**Results for sheets that contain sulfur: density of states near the Fermi level and mean nearest-neighbour distance**

Scope: 10 sheets that contain sulfur. Quantities: density of states near the Fermi level and mean nearest-neighbour distance. Method: PBE+D3(BJ), run in GPAW.

```
crystal                           form  DOS within 0.2 eV of the Fermi level (states/eV per atom)  mean nearest-neighbour distance (Å)
WMoTe2S2                  single layer                                                        0.3                               2.5293
MoSnSe2S2                 single layer                                                        0.4                               2.4931
TiSnSeS3                  single layer                                                        0.2                               2.4911
GeSeS                         2 layers                                                        0.1                               2.4781
ReTeS                     single layer                                                        0.8                               2.5060
ZrSnSe2S2                     2 layers                                                        0.2                               2.5799
NbS2       parallel, S over a deeper S                                                        0.6                               2.4679
ReWS4                     single layer                                                        0.5                               2.3932
TiS2             turned 180°, S over S                                                        0.1                               2.4133
HfNbS4                        2 layers                                                        0.4                               2.4878
```

Mean density of states near the Fermi level: 0.2 states/eV per atom for the 4 crystals that contain selenium, 0.5 states/eV per atom for the rest. The data give no clear link between the density of states near the Fermi level and the mean nearest-neighbour distance.